Results for films with (010) faces that contain sulfur: electron affinity, band gap and ionisation energy

Calculations with PBE in VASP 6.6.1 give the electron affinity, band gap and ionisation energy of 12 films with (010) faces that contain sulfur. The table collects the results. A prior relaxation with PBEsol provided the crystal structures.

```
crystal,crystal structure,film,electron affinity (eV),band gap (eV),ionisation energy (eV)
GeSn4Te2S3(010),R3m,8.3 Å,3.7,0.81,4.6
Pb6Te3Se2S(010),C2/m,19.9 Å,4.2,0.42,4.6
Ge5Te4S(010),Cm,8.2 Å,4.0,0.62,4.6
Pb5Te2Se2S(010),R3m,8.8 Å,3.7,1.02,4.7
ZrHfS4(010),P2_1/m,5.6 Å,4.2,0.75,5.0
NaLiS2(010),C2/m,4.6 Å,3.3,1.90,5.2
GaCuSeS(010),Cc,11.5 Å,4.1,1.10,5.2
ZnCd2SeS2(010),Imm2,6.1 Å,3.8,1.66,5.5
PdS2(010),Pbca,5.6 Å,4.8,0.70,5.5
PbSO3(010),P2_1/m,10.6 Å,3.0,3.14,6.1
Mg5Se2S3(010),Cm,8.2 Å,3.3,3.03,6.3
SrSnS3(010),Pnma,3.9 Å,3.9,2.63,6.5
```

The electron affinity and the band gap tend to move in opposite directions. Where the electron affinity is larger, the band gap is mostly smaller. Not every pair follows this. SrSnS3(010) has an electron affinity of 3.9 eV, and GeSn4Te2S3(010) one of 3.7 eV. The band gap of SrSnS3(010) is larger, however, at 2.63 eV compared with 0.81 eV. ZrHfS4(010) and Ge5Te4S(010) also run against the tendency. With 4.2 eV, the electron affinity of ZrHfS4(010) is larger than the 4.0 eV of Ge5Te4S(010). The band gap of ZrHfS4(010), at 0.75 eV, is larger than that of Ge5Te4S(010), at 0.62 eV. The electron affinity spans a range from 3.0 eV for PbSO3(010) to 4.8 eV for PdS2(010).